Entries: 10 crystals that contain zirconium. Columns: mean nearest-neighbour distance, formation energy and Young's modulus, as calculated with PET-MAD-S 1.6 in UPET. Unlike the other columns, the mean atomic mass needs no calculation: the formula fixes it.

| crystal | mean nearest-neighbour distance (Å) | formation energy (eV/atom) | Young's modulus (GPa) | mean atomic mass (u) |
|---|---|---|---|---|
| ZrMo2N3 (P6_3/mmc) | 2.1751 | -0.80 | 357 | 54 |
| Zr2HfTiSi4 (Pm) | 2.5521 | -0.89 | 223 | 65 |
| ZrTi2MoC4 (P2/m) | 2.1877 | -0.77 | 397 | 41 |
| ZrIn3N4 (Pm-3m) | 2.3274 | -0.37 | 271 | 61 |
| ZrTiCS (R3m) | 2.3159 | -1.46 | 267 | 46 |
| ZrHf3N4 (Pm-3m) | 2.2738 | -1.93 | 325 | 85 |
| Zr3Ta3Sn2 (Pmm2) | 2.7662 | -0.21 | 123 | 132 |
| ZrTiPd2Sn2 (P-4m2) | 2.7069 | -0.73 | 142 | 98 |
| Zr2HfN4 (Imma) | 2.1180 | -1.89 | 259 | 60 |
| MgZr2Hf (Pmm2) | 3.1380 | 0.09 | 76 | 96 |

The Young's modulus spans 76 GPa (MgZr2Hf) to 397 GPa (ZrTi2MoC4). Where the mean nearest-neighbour distance is larger, the Young's modulus is lower in most cases.

The comparison between ZrHf3N4 and Zr2HfN4 breaks the pattern. The mean nearest-neighbour distance is 2.2738 Å for ZrHf3N4 and 2.1180 Å for Zr2HfN4, but the Young's modulus of ZrHf3N4, 325 GPa, is higher than the 259 GPa found for Zr2HfN4. Of the entries, 4 contain nitrogen. Their Young's modulus averages 303 GPa, that of the others 205 GPa.